The following table gives the longitudinal speed of sound, elastic constant C33 and density of 6 crystals that contain niobium. Every value in it was calculated with PBE in the unnamed plane-wave code.

| crystal | structure | longitudinal speed of sound (km/s) | C33 (GPa) | density (g/cm³) |
|---|---|---|---|---|
| NaLiTaNbO6 | R3 | 5.524 | 205 | 5.678 |
| NaNbO3 | R3c | 5.947 | 175 | 4.403 |
| NbGe2 | P6_222 | 5.973 | 369 | 8.011 |
| TaNbN2 | P4/mmm | 6.439 | 663 | 11.621 |
| BaSrNb2O6 | P4/mmm | 6.860 | 319 | 6.147 |
| Zr3NbB8 | P6/mmm | 9.332 | 416 | 6.264 |

- On the whole, crystals with a higher density also have a higher elastic constant C33, though the rule is not strict.
- I would point to NbGe2 and Zr3NbB8 as a case that goes against this. Although NbGe2 has the higher density (8.011 g/cm³, compared with 6.264 g/cm³), its elastic constant C33 (369 GPa) is lower than that of Zr3NbB8 (416 GPa).
- I find the highest density for TaNbN2, at 11.621 g/cm³, and the lowest for NaNbO3, at 4.403 g/cm³.